The table below lists the formation energy and band gap of 11 crystals that contain lithium, all calculated with PBE in SIESTA 5.4.2.

| crystal | structure | formation energy (eV/atom) | band gap (eV) |
|---|---|---|---|
| LiCuPb | P6_3/mmc | -0.0339 | 0.00 |
| BaCaLi2Zn2 | Amm2 | -0.0938 | 0.00 |
| LiCdSn | P6_3/mmc | -0.1575 | 0.00 |
| Li4Mg8GaAg3 | Pm-3m | -0.2252 | 0.00 |
| Li4Zn2SnPb | R-3m | -0.2362 | 0.00 |
| LiCoAs | P4/nmm | -0.4294 | 0.00 |
| LiLa5Si4 | Amm2 | -0.5194 | 0.00 |
| LiCu2Ag2Cl5 | Cm | -0.8157 | 0.85 |
| NaLiO | P4/nmm | -1.5731 | 3.12 |
| LiWO3 | cubic perovskite | -2.0766 | 0.00 |
| LiNbF6 | R-3 | -3.2434 | 5.29 |

As a rule of thumb, the band gap tends to be smaller where the formation energy is higher. There are exceptions. LiCu2Ag2Cl5 goes against this: its formation energy is higher than that of LiWO3 (-0.8157 eV/atom against -2.0766 eV/atom), yet its band gap is larger (0.85 eV against 0.00 eV). The formation energy ranges from -3.2434 eV/atom for LiNbF6 up to -0.0339 eV/atom for LiCuPb. As a rule, the band gaps we get from PBE are smaller than the measured ones.